Formation energy and density of states near the Fermi level for a set of crystals that contain titanium

Calculations with PBE in SIESTA 5.4.2 provided the formation energy and density of states near the Fermi level of 13 crystals that contain titanium, which are summarized in the table below.

```
crystal    structure  formation energy (eV/atom)  DOS within 0.2 eV of the Fermi level (states/eV per atom)
Y3TiO6            Cm                       −3.47                                                       0.27
TiMo2CN2       P-6m2                       −0.92                                                       0.36
Hf2TiN3         Immm                       −1.91                                                       0.38
TiAlN           P31m                       −0.85                                                       0.41
Zr2TiNbN4       Cmmm                       −1.74                                                       0.43
Ti2CO           R-3m                       −1.87                                                       0.44
TiW3CN3         P3m1                       −0.54                                                       0.45
TiTaN2         P-6m2                       −1.59                                                       0.46
HfTi2VSi4       Pmm2                       −0.44                                                       0.56
TiIrSi2       Pmc2_1                       −0.53                                                       0.62
TiAl           P-3m1                       −0.16                                                       0.77
Ti3Te4          C2/m                       −0.70                                                       0.93
Ti2Co3Mo3       Amm2                        0.11                                                       1.38
```

Of all entries, Y3TiO6 shows the lowest density of states near the Fermi level, 0.27 states/eV per atom, and Ti2Co3Mo3 the highest, 1.38 states/eV per atom. The formation energy and the density of states near the Fermi level tend to rise together: a higher formation energy usually comes with a higher density of states near the Fermi level. Not every pair follows the rule. For TiMo2CN2 the formation energy is −0.92 eV/atom and for Ti2CO it is −1.87 eV/atom, yet the density of states near the Fermi level of TiMo2CN2 (0.36 states/eV per atom) is lower than that of Ti2CO (0.44 states/eV per atom). Crystals that contain nitrogen, of which there are 6, show a mean density of states near the Fermi level of 0.41 states/eV per atom, while the other crystals average 0.71 states/eV per atom.